Below are 12 films with (001) faces that contain ruthenium with their maximum atomic spin moment, work function, mean nearest-neighbour distance and density of states near the Fermi level. The values come from PBEsol calculations run in the unnamed plane-wave code.

```
crystal         crystal structure                     film  max. spin moment of an atom (μB)  work function (eV)  mean nearest-neighbour distance (Å)  DOS within 0.2 eV of the Fermi level (states/eV per atom)
MnCo3Ru2(001)                   –  12 Å, Mn at the surface                               3.0               4.742                                2.389                                                       1.41
FeCo2Ru(001)                    –   8 Å, Ru at the surface                               2.7               5.030                                2.386                                                       1.08
FeNi2Ru(001)                    –   9 Å, Ru at the surface                               2.6               5.026                                2.468                                                       1.29
FeCo4Ru(001)                    –   8 Å, Ru at the surface                               2.2               5.209                                2.397                                                       1.14
Co6Ru(001)                   C2/m                   11.0 Å                               1.8               4.273                                2.405                                                       1.45
Co4Ru(001)                   C2/m                   15.8 Å                               1.7               4.395                                2.425                                                       1.49
CoNiRu(001)                P2_1/m                   12.3 Å                               1.6               5.367                                2.472                                                       1.64
CoRh2Ru(001)                    –   8 Å, Ru at the surface                               1.4               5.213                                2.522                                                       1.53
CoRu(001)                    Cmcm                    9.8 Å                               1.3               5.157                                2.389                                                       1.33
AlCo3Ru2(001)                   –  12 Å, Al at the surface                               1.2               4.729                                2.401                                                       1.34
Ni4Pt3Ru2(001)                  –  12 Å, Ru at the surface                               0.6               4.751                                2.543                                                       1.69
CoRuSi2(001)                 P2_1                   13.7 Å                               0.5               4.600                                2.323                                                       0.52
```

As a rule here, the density of states near the Fermi level is higher in crystals whose mean nearest-neighbour distance is larger. FeNi2Ru(001) and MnCo3Ru2(001) go against this. Although FeNi2Ru(001) has the larger mean nearest-neighbour distance of the two (2.468 Å and 2.389 Å), its density of states near the Fermi level of 1.29 states/eV per atom is lower than the 1.41 states/eV per atom of MnCo3Ru2(001). At one end of the mean nearest-neighbour distance column stands Ni4Pt3Ru2(001) with 2.543 Å. At the other end stands CoRuSi2(001) with 2.323 Å.